A table of maximum atomic spin moment and work function for single layers

This table gathers 9 single layers and gives the maximum atomic spin moment and work function of each, as r2SCAN predicts them in GPAW. Before these calculations, PBE relaxes the crystal structures.

```
crystal    max. spin moment of an atom (μB)  work function (eV)
VS2                                     1.0                5.55
CrSe2                                   2.6                6.07
VCl3                                    1.9                6.29
FeCl2                                   3.5                5.37
Hf2VSe2S4                               1.2                6.03
Hf2VSe6                                 1.4                5.88
VSe2                                    1.3                5.15
TiCl3                                   0.8                5.42
TiCrSe3                                 3.0                5.17
```

FeCl2 has the largest maximum atomic spin moment in the table, 3.5 μB, while TiCl3 has the smallest, 0.8 μB. In these crystals, the work function does not follow the maximum atomic spin moment in any clear way. The 5 crystals that contain vanadium have a mean maximum atomic spin moment of 1.4 μB, while the others average 2.5 μB.